# Table of volume per atom, formation energy and density for crystals of space group P3m1 that contain oxygen

For 10 crystals of space group P3m1 that contain oxygen, the volume per atom, formation energy and density were computed with PBEsol, using VASP 6.6.1. The results are given in the table. No calculation was needed for the mean atomic mass, since it follows from the formula.

| crystal | volume per atom (Å³) | mean atomic mass (u) | formation energy (eV/atom) | density (g/cm³) |
|---|---|---|---|---|
| Hf2SnPb3O9 | 13.99 | 82.75 | -2.28 | 9.82 |
| CuHgO2 | 13.71 | 74.03 | -0.28 | 8.97 |
| SrPbO3 | 14.80 | 68.56 | -1.67 | 7.69 |
| GaCdCuO3 | 11.04 | 48.95 | -1.04 | 7.37 |
| ZnCdCuO3 | 12.92 | 48.22 | -0.93 | 6.20 |
| AlCdCuO3 | 10.50 | 41.82 | -1.49 | 6.61 |
| MgCdCuO3 | 12.99 | 41.38 | -1.34 | 5.29 |
| LaYSc2O6 | 12.75 | 41.37 | -3.48 | 5.39 |
| LiNbO2 | 9.81 | 32.96 | -2.26 | 5.58 |
| AlCuO2 | 10.94 | 30.63 | -1.69 | 4.65 |

The density ranges from 4.65 g/cm³ for AlCuO2 to 9.82 g/cm³ for Hf2SnPb3O9. Crystals with a higher mean atomic mass mostly have a higher density as well, though this is a tendency and not a strict rule. MgCdCuO3 and LiNbO2 go against this trend. MgCdCuO3 has the higher mean atomic mass of the two (41.38 u against 32.96 u), yet its density (5.29 g/cm³) is lower than that of LiNbO2 (5.58 g/cm³). MgCdCuO3 has the heavier atoms, yet it is the less dense of the two. This is because its volume per atom is larger, 12.99 Å³ compared with 9.81 Å³ for LiNbO2, which more than offsets the higher mass.